Point defects in crystals that contain tantalum compared by change in volume per atom and distance to the site's neighbours

Below are change in volume per atom and distance to the site's neighbours for 12 point defects in crystals that contain tantalum. All numbers come from PET-OMat-S calculations run in UPET.

| crystal | crystal structure | defect | change in volume (%) | mean distance to neighbours (Å) |
|---|---|---|---|---|
| TaMoN2 | P-6 | 16.7% Nb | 0.136 | 2.185 |
| Ta2Cu3 | I4/mmm | Zn-doped, cell of 25 atoms | 0.543 | 2.717 |
| TaW2 | Fmmm | 6.25% Nb, −1.2% biaxial strain in the (001) plane | 0.371 | 2.973 |
| TaNbSi4 | P2 | 4.17% Al | 0.488 | 2.876 |
| Ta7Nb | Im-3m | Sc-doped, cell of 32 atoms | 0.575 | 2.936 |
| Ta3Al5 | Pmmm | 10% Sn | 2.462 | 2.925 |
| Ta2Nb2CN3 | Cm | 12.5% Bi | 2.832 | 2.418 |
| LaYTa2O8 | C2 | Zr-doped, cell of 48 atoms | −1.432 | 2.284 |
| Hf2Ta2NbC5 | C2/m | S-doped, cell of 30 atoms | 2.958 | 2.480 |
| TaSiC2 | P3m1 | 25% P | 12.672 | 2.294 |
| ZrTaB2 | R-3m | 7.14% Cl | 2.040 | 2.527 |
| TiTaO4 | I4_1md | 25% Mn | 1.224 | 2.154 |

Here the change in volume per atom gives no useful hint about the distance to the site's neighbours. Of all entries, TaSiC2 with 25% P has the largest change in volume per atom (12.672 %) and Zr-doped LaYTa2O8 the smallest (−1.432 %).